Distance to the site's neighbours and change in volume per atom of point defects in crystals that contain sulfur

This table lists distance to the site's neighbours and change in volume per atom for 9 point defects in crystals that contain sulfur, all calculated with PET-MAD-S 1.6 in UPET 0.3.1.

| crystal | crystal structure | defect | mean distance to neighbours (Å) | change in volume (%) |
|---|---|---|---|---|
| MgZn2CdS4 | P3m1 | Ga-doped, cell of 32 atoms | 2.3190 | -1.254 |
| AlAgSeS | Cc | 25% Si | 2.2472 | -2.212 |
| Pb3SeS2 | I4/mmm | Cl-doped, cell of 30 atoms | 3.1882 | 1.105 |
| CuInS2 | I-42d | 25% Ga | 2.3208 | -3.085 |
| GaCuS2 | R-3m | Hg-doped, cell of 28 atoms | 2.6988 | 1.937 |
| Ta3S5 | P1 | As-doped, cell of 32 atoms | 2.5755 | 0.193 |
| Ge4Te3S | Cm | 6.25% Ga | 2.6112 | -0.362 |
| Cd3HgS4 | P-43m | Zn-doped, cell of 32 atoms | 2.3572 | -1.860 |
| CdHgS2 | Cm | 12.5% Bi | 2.7118 | 1.731 |

In most cases, a crystal with a larger change in volume per atom also has a larger distance to the site's neighbours. It doesn't hold for Hg-doped GaCuS2 compared with Cl-doped Pb3SeS2. Its change in volume per atom is larger (1.937 % against 1.105 %), yet its distance to the site's neighbours, at 2.6988 Å, is smaller than that of Cl-doped Pb3SeS2, at 3.1882 Å. Cl-doped Pb3SeS2 has the largest distance to the site's neighbours here, 3.1882 Å. At the other end is AlAgSeS with 25% Si, with 2.2472 Å.